We calculated the density, mean nearest-neighbour distance and minimum direct gap of 10 crystals of space group Imma with PBE, using Quantum ESPRESSO 7.5. The results are given in the table. The mean atomic mass follows directly from the formula and was not calculated.

| crystal | density (g/cm³) | mean atomic mass (u) | mean nearest-neighbour distance (Å) | minimum direct gap (eV) |
|---|---|---|---|---|
| LaAlO3 | 6.3 | 42.78 | 2.033 | 3.9 |
| Y2BiSbO7 | 6.6 | 56.41 | 2.137 | 2.8 |
| Mg2SnO4 | 4.6 | 33.05 | 2.041 | 2.6 |
| Y2NbBiO7 | 6.3 | 53.79 | 2.124 | 2.2 |
| SrSnO3 | 6.1 | 50.87 | 2.172 | 1.7 |
| Hf2SnN4 | 9.3 | 75.96 | 2.119 | 1.7 |
| Li2PtP2O7 | 4.0 | 31.91 | 1.658 | 1.1 |
| GaInCdO4 | 6.5 | 51.56 | 2.084 | 1.0 |
| Ge2SnN4 | 6.7 | 45.71 | 1.982 | 0.5 |
| BaPbO3 | 7.9 | 78.51 | 2.307 | 0.2 |

- The density and the mean atomic mass tend to rise together.
- The tendency does not hold for Ge2SnN4 and Y2NbBiO7. Although the density of Ge2SnN4 is higher (6.7 g/cm³ against 6.3 g/cm³), its mean atomic mass is lower (45.71 u against 53.79 u).
- Density is the mean atomic mass divided by the volume per atom. For Y2NbBiO7, the volume per atom of 14.11 Å³ is above the 11.39 Å³ of Ge2SnN4. This more than offsets its heavier atoms, so Y2NbBiO7 is the less dense crystal.
- The highest density in the table is that of Hf2SnN4, 9.3 g/cm³. The lowest is that of Li2PtP2O7, 4.0 g/cm³.

Some of these crystals exist only on paper. The calculations do not show whether all of them can be made.